For 10 crystals that contain molybdenum, the maximum zone-centre phonon frequency without LO shift and elastic constant C12 were calculated with PET-MAD-S 1.6 using UPET, and the table gives the results.

<table>
<tr><th>crystal</th><th>max. phonon at Γ, no LO shift (cm⁻¹)</th><th>C12 (GPa)</th></tr>
<tr><td>WMo (CsCl type)</td><td>178.49</td><td>153.61</td></tr>
<tr><td>NbMo5 (P4/mmm)</td><td>230.11</td><td>100.69</td></tr>
<tr><td>TaNbMoP3 (P3m1)</td><td>390.95</td><td>92.06</td></tr>
<tr><td>W3MoS12 (P4/mmm)</td><td>472.06</td><td>52.88</td></tr>
<tr><td>Ba2TiMoO6 (P4/mmm)</td><td>530.99</td><td>103.06</td></tr>
<tr><td>TiMoC (P31m)</td><td>608.01</td><td>133.18</td></tr>
<tr><td>NbMoCN (P6_3mc)</td><td>644.70</td><td>161.14</td></tr>
<tr><td>Nb2MoCN2 (P3m1)</td><td>675.52</td><td>162.72</td></tr>
<tr><td>WMoC (I-4m2)</td><td>714.43</td><td>133.00</td></tr>
<tr><td>MoTeO6 (P4/mmm)</td><td>921.86</td><td>16.63</td></tr>
</table>

Of all entries, Nb2MoCN2 reaches the highest elastic constant C12 (162.72 GPa) and MoTeO6 the lowest (16.63 GPa). In this table, the elastic constant C12 and the maximum zone-centre phonon frequency without LO shift show no clear relation. A mean elastic constant C12 of 147.51 GPa holds for the 4 crystals that contain carbon. The remaining ones average 86.49 GPa.